This table gives density, Fermi velocity, elastic constant C12 and lattice parameter a for 9 crystals of the CsCl type. The values are not measured. They were calculated with r2SCAN, using VASP.

```
crystal  density (g/cm³)  mean Fermi velocity (×10⁵ m/s)  C12 (GPa)   a (Å)
MgTi               3.201                            2.31       66.7  3.3454
HfCu              12.123                            2.54      134.5  3.2125
TaCo              13.737                            4.73      161.5  3.0722
YCu                6.067                            6.14       52.0  3.4685
NiSn               9.291                            6.21      110.9  3.1650
TaW               17.971                            6.91      201.8  3.2303
LuAu              14.275                            7.73       79.3  3.5106
AgPb              11.041                           11.81       59.5  3.6186
GaAg               8.472                           12.17       81.3  3.2650
```

Crystals with a larger lattice parameter a mostly have a lower elastic constant C12. This is a tendency, not a strict rule. The tendency does not hold for TaW and NiSn. For TaW, the lattice parameter a is 3.2303 Å and the elastic constant C12 is 201.8 GPa. For NiSn, they are 3.1650 Å and 110.9 GPa. So TaW has the larger lattice parameter a but the higher elastic constant C12. The lattice parameter a of HfCu is 3.2125 Å and that of TaW is 3.2303 Å, almost the same. Their elastic constants C12, 134.5 GPa and 201.8 GPa, differ clearly. Of all crystals in the table, TaW has the highest elastic constant C12 and YCu the lowest.